## Computed outward shift of the neighbours, maximum shift of a host atom and defect formation energy for point defects in crystals that contain molybdenum

This table lists the outward shift of the neighbours, maximum shift of a host atom and defect formation energy of 11 point defects in crystals that contain molybdenum, calculated with PET-OMat-S+D3(BJ) in UPET 0.3.1.

```
crystal    crystal structure                                                     defect  mean outward shift of neighbours (Å)  max. shift of a host atom (Å)  defect formation energy (eV)
WMoS4                  P-6m2                               Mo vacancy, cell of 23 atoms                                -0.027                          0.030                           6.6
W3MoS8                 P-6m2                  W vacancy (site 1 of 2), cell of 47 atoms                                -0.035                          0.058                           6.3
Mo2Se3S                 P3m1  S-on-Mo antisite (next to 3 S and 3 Se), cell of 24 atoms                                 0.071                          0.095                           5.3
WMoSe4                 P-6m2                        Se-on-Mo antisite, cell of 24 atoms                                 0.122                          0.179                           4.5
WMoSe2S2               P-6m2                          S-on-W antisite, cell of 24 atoms                                 0.061                          0.117                           4.2
MoSeS                  P-6m2                                S vacancy, cell of 23 atoms                                 0.007                          0.082                           3.5
WMoTeSe3                P3m1                 Se vacancy (site 3 of 6), cell of 35 atoms                                 0.017                          0.118                           3.4
W2Mo2Se7S               P3m1                 Se vacancy (site 4 of 7), cell of 35 atoms                                -0.061                          0.070                           3.4
W2MoTeS5                  Cm                  S vacancy (site 1 of 5), cell of 26 atoms                                 0.002                          0.079                           3.3
Mo2TeSeS2               P3m1           Te-on-S antisite (site 2 of 2), cell of 24 atoms                                 0.096                          0.108                           1.2
WMoSe3S                 P3m1                         W-on-Mo antisite, cell of 24 atoms                                 0.001                          0.007                           0.3
```

- The largest maximum shift of a host atom in the table belongs to the Se-on-Mo antisite in WMoSe4, at 0.179 Å, and the smallest maximum shift of a host atom belongs to the W-on-Mo antisite in WMoSe3S, at 0.007 Å.
- There is a general tendency here: the maximum shift of a host atom is mostly larger where the outward shift of the neighbours is larger.
- Not every pair fits. The outward shift of the neighbours of the W-on-Mo antisite in WMoSe3S is larger than that of the Se vacancy in W2Mo2Se7S (0.001 Å against -0.061 Å), and still the maximum shift of a host atom of the W-on-Mo antisite in WMoSe3S is smaller (0.007 Å against 0.070 Å).
- The same happens with the S-on-Mo antisite in Mo2Se3S and the Se vacancy in WMoTeSe3: the S-on-Mo antisite in Mo2Se3S has the larger outward shift of the neighbours, 0.071 Å versus 0.017 Å, while its maximum shift of a host atom is smaller, 0.095 Å versus 0.118 Å.

Each defect is neutral, and its energy assumes atoms are exchanged with the pure elements.